**Calculated values: minimum direct gaps of crystals that contain zinc**

For 14 crystals that contain zinc, the table gives the minimum direct gaps as calculated with PBEsol+D3(BJ) in VASP 6.6.1. Before the calculations, each structure was relaxed with PBE. Unlike the other columns, the mean atomic mass follows directly from the formula.

\begin{tabular}{lrrr}
\hline
crystal & structure & minimum direct gap (eV) & mean atomic mass (u) \\
\hline
MgZn4CdO6 & P3m1 & 0.33 & 41.2 \\
ZnCdTe2 & R3m & 0.52 & 108.2 \\
MgZn4SnO6 & P3m1 & 0.60 & 41.7 \\
Zn7Te2Se2S3 & Imm2 & 0.78 & 69.1 \\
Zn3TeSeS & Cm & 0.90 & 72.5 \\
CdZnS2 & R3m & 1.14 & 60.5 \\
Mg2Zn3O5 & R3m & 1.21 & 32.5 \\
Zn2SeS & P6\_3mc & 1.26 & 60.4 \\
ZnSnO3 & R-3 & 1.32 & 46.4 \\
Mg6ZnSe7 & R-3m & 1.35 & 54.6 \\
Zn2Al3InO8 & Cm & 2.02 & 32.5 \\
Zn2Al3GaO8 & Cm & 2.12 & 29.2 \\
Mg6ZnS7 & R-3m & 2.15 & 31.1 \\
Mg6ZnO7 & R-3m & 3.23 & 23.1 \\
\hline
\end{tabular}

The minimum direct gap is largest for Mg6ZnO7 (3.23 eV) and smallest for MgZn4CdO6 (0.33 eV). Where the mean atomic mass is higher, the minimum direct gap is mostly smaller.

Compared with MgZn4CdO6, CdZnS2 has the higher mean atomic mass (60.5 u against 41.2 u), yet its minimum direct gap is larger, at 1.14 eV against 0.33 eV. The mean minimum direct gap is 0.66 eV for the 3 crystals that contain cadmium and 1.54 eV for the others. In the series Mg6ZnO7 3.23 eV, Mg6ZnS7 2.15 eV, Mg6ZnSe7 1.35 eV, one element moves down its group and the minimum direct gap decreases at each step.